This table lists the Young's modulus, volume per atom, bulk modulus and band gap of 15 crystals of space group R-3m. The values were calculated with PBEsol in GPAW 26.7.0.

| crystal | Young's modulus (GPa) | volume per atom (Å³) | bulk modulus (GPa) | band gap (eV) |
|---|---|---|---|---|
| TaW2B6 | 397.8 | 8.84 | 323.71 | 0.0 |
| Y2HfB6 | 438.0 | 11.06 | 201.18 | 0.0 |
| MnPt | 158.9 | 14.48 | 173.73 | 0.0 |
| MgZnO2 | 221.2 | 9.54 | 172.81 | 2.6 |
| SrCaO2 | 164.1 | 15.23 | 102.68 | 3.3 |
| Ge2SeS | 125.2 | 20.18 | 70.31 | 0.0 |
| LiGaS2 | 107.9 | 16.27 | 64.24 | 1.2 |
| LiYS2 | 83.0 | 19.62 | 53.45 | 1.7 |
| LaTlS2 | 59.0 | 27.99 | 46.09 | 1.8 |
| Li4SeS | 70.0 | 16.56 | 38.83 | 2.8 |
| NaInTe2 | 45.2 | 29.49 | 32.25 | 0.0 |
| K4HgAs2 | 20.9 | 36.99 | 16.57 | 0.8 |
| K4TeSe | 19.8 | 40.03 | 16.13 | 2.0 |
| Rb4HgP2 | 19.8 | 38.95 | 16.03 | 0.8 |
| K4BeSb2 | 14.8 | 39.12 | 14.47 | 1.1 |

Crystals with a higher Young's modulus tend to have a higher bulk modulus as well. This is a general trend and not a strict rule. Comparing Y2HfB6 and TaW2B6 shows an exception. The Young's modulus is higher for Y2HfB6 (438.0 GPa) than for TaW2B6 (397.8 GPa). The bulk modulus, however, is lower for Y2HfB6 (201.18 GPa) than for TaW2B6 (323.71 GPa). Of the crystals in the table, 3 contain potassium. Their mean bulk modulus is 15.72 GPa. The mean bulk modulus of all others is 107.94 GPa.